# Crystals of three elements: mean nearest-neighbour distance and maximum zone-centre phonon frequency without LO shift

Calculations with PBE+D3, run in VASP, supplied the mean nearest-neighbour distance and maximum zone-centre phonon frequency without LO shift of the 8 crystals of three elements collected in the table below. The mean atomic mass does not come from the calculations at all but simply from the composition in the formula.

```
crystal                    mean nearest-neighbour distance (Å)  max. phonon at Γ, no LO shift (cm⁻¹)  mean atomic mass (u)
CaTlBi (half-Heusler)                                   3.2265                                   119                 151.1
Hg2TeS (P-4m2)                                          2.6526                                   210                 140.2
Zn2TeS (P-4m2)                                          2.4414                                   264                  72.6
LiAsSe2 (C2/m)                                          2.5013                                   267                  60.0
In2SeS (P-6m2)                                          2.6029                                   269                  85.2
Al3SbAs2 (I-4m2)                                        2.5175                                   365                  58.8
ZnCdO2 (P3m1)                                           2.0413                                   519                  52.4
BaSnO3 (cubic perovskite)                               2.2510                                   600                  60.8
```

CaTlBi has the lowest maximum zone-centre phonon frequency without LO shift in the table (119 cm⁻¹), and BaSnO3 the highest (600 cm⁻¹). In most cases, the crystals with the higher mean atomic mass turn out to be the ones with the lower maximum zone-centre phonon frequency without LO shift. BaSnO3 and Al3SbAs2 go against the tendency: BaSnO3 has the higher mean atomic mass of the two (60.8 u against 58.8 u), while its maximum zone-centre phonon frequency without LO shift is higher (600 cm⁻¹ against 365 cm⁻¹). With a mean atomic mass of 60.0 u for LiAsSe2 and 60.8 u for BaSnO3, the two crystals are nearly matched, but their maximum zone-centre phonon frequency without LO shift is not, at 267 cm⁻¹ and 600 cm⁻¹.